Elastic constant C13 and Debye temperature for a set of crystals of four elements

We report the elastic constant C13 and Debye temperature of 12 crystals of four elements, calculated at the SevenNet-0 level with SevenNet 0.13.0. The formula alone determines the mean atomic mass listed in the table.

| crystal | C13 (GPa) | mean atomic mass (u) | elastic Debye temperature (K) |
|---|---|---|---|
| In4CdSb4S (R3m) | 27.34 | 109.08 | 153 |
| BaCo2AsP (I4mm) | 61.82 | 72.22 | 262 |
| AlGaIn2S6 (P-6m2) | 52.13 | 51.87 | 267 |
| AlGa2InS6 (R3) | 41.47 | 47.36 | 269 |
| ScNbInC (P6_3mc) | 91.00 | 66.17 | 321 |
| Li2NbVO6 (R3) | 51.02 | 25.37 | 331 |
| ZrCoNiSi2 (I-4m2) | 149.15 | 53.00 | 386 |
| Cd2Co6CN (P4/mmm) | 110.01 | 60.44 | 406 |
| ZrHf3W2N6 (R3) | 160.76 | 89.87 | 416 |
| Ba2Zr3PbO9 (P4/mmm) | 88.42 | 59.97 | 465 |
| Sr3HfSn2O9 (P4/mmm) | 79.57 | 54.85 | 495 |
| YSc2Al2N5 (R3m) | 140.70 | 30.28 | 615 |

We find the lowest elastic constant C13 for In4CdSb4S, 27.34 GPa, and the highest for ZrHf3W2N6, 160.76 GPa. In general, elastic constant C13 and Debye temperature rise together in this set. An exception is ZrCoNiSi2, whose elastic constant C13 of 149.15 GPa exceeds that of Sr3HfSn2O9 (79.57 GPa), yet whose Debye temperature (386 K) is lower than that of Sr3HfSn2O9 (495 K). Among the 3 crystals that contain nitrogen, the mean elastic constant C13 is 137.16 GPa. For all others it is 71.32 GPa.